# Calculated band gap, density and volume per atom of crystals that contain hydrogen

For 9 crystals that contain hydrogen I calculated the band gap, density and volume per atom with PBE+D3(BJ), running the calculations in CP2K. The table lists the results.

```
crystal,structure,band gap (eV),density (g/cm³),volume per atom (Å³)
LiBiH4O4,P2/m,1.550,4.70,10.0
NaMgHI2,P2/m,2.007,3.92,25.6
CsK2TeH,P4/mmm,2.190,3.32,34.0
RbH,rock salt,2.912,2.73,26.3
CaPbH4,Pmn2_1,0.000,5.45,12.8
NaMgHBr2,P2/m,3.760,3.31,20.9
NaHF2,R-3m,6.826,2.09,12.3
Li2HClO,Pnma,5.192,1.51,14.6
NaMgHCl2,P2/m,4.328,2.21,17.9
```

In this table CaPbH4 reaches the highest density, 5.45 g/cm³, while Li2HClO has the lowest density, 1.51 g/cm³. Crystals with a higher density mostly have a smaller band gap.

Against this tendency, the band gap of NaMgHBr2 (3.760 eV) is larger than that of RbH (2.912 eV), although NaMgHBr2 has a higher density (3.31 g/cm³ against 2.73 g/cm³). Replacing one element by the next one down its group raises the density each time: NaMgHCl2 2.21 g/cm³, NaMgHBr2 3.31 g/cm³, NaMgHI2 3.92 g/cm³. Measured band gaps are usually larger than those calculated with PBE+D3(BJ).